## Calculated elastic constant C12, maximum zone-centre phonon frequency without LO shift and mean nearest-neighbour distance for crystals that contain iodine

We ran vdW-DF-cx calculations in SIESTA for 7 crystals that contain iodine. The table gives the resulting elastic constant C12, maximum zone-centre phonon frequency without LO shift and mean nearest-neighbour distance for each of them.

```
crystal         C12 (GPa)  max. phonon at Γ, no LO shift (cm⁻¹)  mean nearest-neighbour distance (Å)
Mg2PI (R3m)            32                                 395.8                                 2.58
K5ICl4 (R-3m)           8                                 192.2                                 3.20
Hg2PI (R3m)            41                                 301.6                                 2.61
Cd2I3Cl (R-3m)         16                                 181.1                                 2.87
Ni2PI (P-6m2)          99                                 309.1                                 2.44
Zn2IN (P3m1)           49                                 578.1                                 2.15
YI (P-3m1)             25                                 205.2                                 3.10
```

Of all crystals here, K5ICl4 comes out with the lowest elastic constant C12, 8 GPa. At the other end is Ni2PI, with 99 GPa. In most cases, the crystal with the larger mean nearest-neighbour distance has the lower elastic constant C12. An exception: Hg2PI has a mean nearest-neighbour distance of 2.61 Å and Mg2PI one of 2.58 Å, so the mean nearest-neighbour distance of Hg2PI is larger. Even so, the elastic constant C12 of Hg2PI (41 GPa) is higher than that of Mg2PI (32 GPa).